Using PET-OMAD-S within UPET 0.3.1, we calculated the elastic constant C33, bulk modulus and minimum optical phonon frequency of 9 crystals of three elements. The results are collected in the table.

| crystal | structure | C33 (GPa) | bulk modulus (GPa) | min. optical phonon at Γ (cm⁻¹) |
|---|---|---|---|---|
| KLaS2 | R-3m | 68 | 36.6 | 91.13 |
| CdHg4S5 | R3m | 89 | 59.4 | 17.84 |
| Al6AsP5 | P3m1 | 153 | 80.2 | 53.55 |
| ReMoO6 | P6/mmm | 543 | 177.3 | −107.82 |
| Ca2ZnH6 | I4/mmm | 78 | 51.4 | 99.38 |
| MgSiAs2 | I-42d | 64 | 59.8 | 66.24 |
| Ni2NCl | P-4m2 | 224 | 95.0 | 131.92 |
| Zr3Hf2C5 | R-3m | 392 | 226.9 | 84.25 |
| Ge3Sn3N8 | R-3m | 429 | 200.9 | 96.86 |

The highest elastic constant C33 in the table, 543 GPa, belongs to ReMoO6, and the lowest, 64 GPa, to MgSiAs2. The elastic constant C33 generally follows the bulk modulus, being higher in crystals whose bulk modulus is higher. This tendency is not without exceptions. Although MgSiAs2 has the higher bulk modulus (59.8 GPa against 51.4 GPa for Ca2ZnH6), its elastic constant C33 of 64 GPa is lower than that of Ca2ZnH6, 78 GPa. A comparable exception arises for Zr3Hf2C5 and ReMoO6. The higher bulk modulus belongs to Zr3Hf2C5 (226.9 GPa, compared with 177.3 GPa for ReMoO6), but the elastic constant C33 of Zr3Hf2C5, 392 GPa, is lower than that of ReMoO6, 543 GPa. Where a phonon frequency in the table is negative, it should be read as imaginary, and the structure is accordingly not stable in this form.